# Computed minimum direct gaps of crystals of space group R3

The following minimum direct gaps values were obtained from GPAW calculations with PW91. The set comprised 20 crystals of space group R3. All calculations used structures previously relaxed at the PBE level. Unlike the other columns, the mean atomic mass came directly from the composition.

```
crystal,mean atomic mass (u),minimum direct gap (eV)
HfAg2WS6,77,0.592
Hf3Ge3N8,62,1.240
AlGaIn2S6,52,0.716
GaIn3O6,51,1.251
MgCdSn2O6,47,1.714
LuAlGa2O6,44,3.565
Ga3InO6,42,2.004
LiNb2AgO6,40,2.555
ZrTiZn2O6,37,3.305
Li2TaAsO6,37,3.127
ScGa3O6,35,3.200
Li2TaVO6,34,2.557
Al2GaInO6,33,3.114
AlGa3O6,33,3.220
KLiNb2O6,33,2.670
Li2TaPO6,32,3.911
NaLiNb2O6,31,3.258
Sc3GaO6,30,4.318
Si3Ge3N8,30,2.862
AlGaO3,29,3.721
```

In most cases, the crystals with the higher mean atomic mass showed the smaller minimum direct gap. The trend did not hold for LuAlGa2O6 compared with KLiNb2O6. Although LuAlGa2O6 had the higher mean atomic mass (44 u versus 33 u), its minimum direct gap (3.565 eV) was larger than that of KLiNb2O6 (2.670 eV).

Of all entries, Sc3GaO6 had the largest minimum direct gap (4.318 eV) and HfAg2WS6 the smallest (0.592 eV). The mean minimum direct gap was 2.968 eV among the 16 crystals that contain oxygen and 1.353 eV among the rest.

Calculations of this kind did not show whether all of these crystals could be synthesised, and some were known only as hypothetical structures.